# C-axis product of resistivity and mean free path and mean nearest-neighbour distance across crystals that contain platinum

This data set contains 9 crystals that contain platinum. For each, the unnamed code with PBEsol provides the calculated c-axis product of resistivity and mean free path and mean nearest-neighbour distance.

```
crystal  structure  c-axis product of resistivity and mean free path (×10⁻¹⁶ Ω m²)  mean nearest-neighbour distance (Å)
PdPt2       I4/mmm                                                            4.07                                2.750
Pt2Sn       I4/mmm                                                            7.70                                2.700
PtRh         P-3m1                                                            5.58                                2.673
PtRu2        P-62m                                                            4.63                                2.669
ZnPt       WC type                                                            7.09                                2.625
PtIrSi2     P4/mmm                                                            5.13                                2.602
MgGa3Pt       I4mm                                                           19.49                                2.584
Cu3Pt        P-6m2                                                           11.04                                2.537
Cu2Pt       I4/mmm                                                           10.26                                2.508
```

PdPt2 shows the smallest c-axis product of resistivity and mean free path (4.07 ×10⁻¹⁶ Ω m²), while MgGa3Pt shows the largest (19.49 ×10⁻¹⁶ Ω m²). As a rule, though not without exceptions, the mean nearest-neighbour distance is smaller where the c-axis product of resistivity and mean free path is larger. Pt2Sn breaks the pattern relative to PtIrSi2. Its c-axis product of resistivity and mean free path is larger (7.70 ×10⁻¹⁶ Ω m² against 5.13 ×10⁻¹⁶ Ω m²), while its mean nearest-neighbour distance is larger (2.700 Å against 2.602 Å). One more exception comes from MgGa3Pt and Cu2Pt. Although MgGa3Pt has the larger c-axis product of resistivity and mean free path, 19.49 ×10⁻¹⁶ Ω m² compared with 10.26 ×10⁻¹⁶ Ω m², its mean nearest-neighbour distance of 2.584 Å is larger than the 2.508 Å of Cu2Pt.